Computed density of states near the Fermi level and work function for films with (110) faces that contain mercury

In this table, 8 films with (110) faces that contain mercury appear with their density of states near the Fermi level and work function. None of the numbers were measured. All were calculated with PBE in Quantum ESPRESSO 7.5.

| crystal | crystal structure | film | DOS within 0.2 eV of the Fermi level (states/eV per atom) | work function (eV) |
|---|---|---|---|---|
| LaHg(110) | CsCl type | 13.8 Å | 1.34 | 3.147 |
| Ba2SrHg3(110) | – | 8 Å, Ba at the surface | 1.05 | 2.464 |
| SrHg(110) | – | 8 Å, Sr at the surface | 0.92 | 2.808 |
| LaMgHg2(110) | Heusler | 10.5 Å | 0.57 | 3.534 |
| Li3Hg(110) | Fm-3m | 6.9 Å | 0.55 | 3.430 |
| LiMgHgPd(110) | F-43m | 6.9 Å | 0.50 | 3.917 |
| Ag3Hg2Pb5(110) | – | 13 Å, Hg at the surface | 0.50 | 4.097 |
| Ni2HgSi(110) | P4/mmm | 16.1 Å | 0.47 | 4.650 |

A larger work function usually comes with a lower density of states near the Fermi level in this table, with some exceptions. For LaHg(110) and Ba2SrHg3(110) the tendency is reversed: work function 3.147 eV against 2.464 eV, density of states near the Fermi level 1.34 states/eV per atom against 1.05 states/eV per atom, so LaHg(110) has the larger work function but the higher density of states near the Fermi level. At the top end of the density of states near the Fermi level range stands LaHg(110) with 1.34 states/eV per atom. The bottom end is Ni2HgSi(110) with 0.47 states/eV per atom.